### Crystals of space group P3m1: Poisson's ratio, density of states near the Fermi level and Young's modulus

Below are PBEsol results for 11 crystals of space group P3m1. The calculations were run in the unnamed code and give the Poisson's ratio, density of states near the Fermi level and Young's modulus of each crystal.

| crystal | Poisson's ratio | DOS within 0.2 eV of the Fermi level (states/eV per atom) | Young's modulus (GPa) |
|---|---|---|---|
| Ge3Sn2C | 0.2698 | 0.12 | 95.9 |
| Si2Ge3Sn | 0.2369 | 0.06 | 106.4 |
| TaNbSi | 0.3937 | 0.49 | 109.3 |
| Zr2TaSiC4 | 0.3648 | 0.39 | 138.2 |
| TaWSi2C4 | 0.3246 | 0.41 | 236.6 |
| Zr3HfAl2C2 | 0.2018 | 0.33 | 240.9 |
| WGeC2 | 0.2997 | 0.23 | 247.7 |
| Ta2VMoC2 | 0.2825 | 0.41 | 342.5 |
| ZrHfTiN3 | 0.2427 | 0.34 | 426.3 |
| HfWMoC3 | 0.2832 | 0.47 | 429.6 |
| Nb2WCN2 | 0.2279 | 0.19 | 577.1 |

The density of states near the Fermi level of TaNbSi is the highest in this set, at 0.49 states/eV per atom. At the other end, Si2Ge3Sn has a density of states near the Fermi level of 0.06 states/eV per atom. The Poisson's ratio generally increases with the density of states near the Fermi level. This holds for most, though not necessarily all, of the crystals. Zr3HfAl2C2 and Ge3Sn2C run against this trend. Zr3HfAl2C2 has the higher density of states near the Fermi level (0.33 states/eV per atom against 0.12 states/eV per atom). Yet its Poisson's ratio is lower, at 0.2018 against 0.2698. Of the crystals listed, 3 contain germanium. These have a mean density of states near the Fermi level of 0.14 states/eV per atom, compared with 0.38 states/eV per atom for the remainder.